## Comparing point defects in crystals that contain carbon by maximum gap near the Fermi level, defect formation energy, maximum shift of a host atom and outward shift of the neighbours

Here are 6 point defects in crystals that contain carbon, each with its maximum gap near the Fermi level, defect formation energy, maximum shift of a host atom and outward shift of the neighbours as calculated using PBEsol in VASP.

| crystal | crystal structure | defect | max. gap near the Fermi level (eV) | defect formation energy (eV) | max. shift of a host atom (Å) | mean outward shift of neighbours (Å) |
|---|---|---|---|---|---|---|
| GeSiC2 | P-4m2 | C vacancy (next to 4 Ge), cell of 31 atoms | 0.96 | 2.188 | 0.030 | -0.012 |
| SiC | wurtzite | C-on-Si antisite, cell of 36 atoms | 2.12 | 3.048 | 0.215 | -0.214 |
| Sc2CS | R3m | Sc vacancy (13-fold site), cell of 27 atoms | 0.52 | 5.557 | 0.488 | 0.488 |
| CaH2CClO3 | C2/m | Cl-on-Ca antisite, cell of 32 atoms | 1.58 | 10.257 | 0.490 | 0.094 |
| AlInTeC | R3m | C vacancy, cell of 27 atoms | 0.76 | -0.178 | 0.731 | -0.731 |
| TiSi2C3 | P3m1 | Si vacancy (site 1 of 4), cell of 47 atoms | 0.57 | 5.529 | 1.203 | 0.251 |

On the whole, crystals with a larger outward shift of the neighbours also have a higher defect formation energy, though the rule is not strict. The trend is not without exceptions. The outward shift of the neighbours of the C vacancy in GeSiC2 is larger than that of the C-on-Si antisite in SiC, -0.012 Å compared with -0.214 Å, but the defect formation energy of the C vacancy in GeSiC2 is lower: 2.188 eV against 3.048 eV.

Each defect carries no charge, and its energy assumes that atoms are exchanged with the pure elements.